**Densities of states near the Fermi level across crystals of space group P3m1**

This table gives densities of states near the Fermi level for 10 crystals of space group P3m1. Calculations done in VASP at the TPSS level. Geometry came from an earlier relaxation with PBEsol, not with the method used here. Mean atomic mass is not a calculated result. It follows from the formula.

```
crystal,mean atomic mass (u),DOS within 0.2 eV of the Fermi level (states/eV per atom)
TiVCN,31.21,0.773
MnZnO2,38.08,0.098
Al3CoNiCu,43.69,0.402
HfTi2CN2,52.37,0.352
Zr2MoC2N,52.74,0.366
TiSn2C3,53.55,0.504
Al3NiCuPt,66.38,0.249
HfMo2CN2,68.40,0.469
TiPb2C3,83.05,0.569
Ge5Pb2C,98.70,0.290
```

Mean atomic mass shows no clear dependence on density of states near the Fermi level in these rows.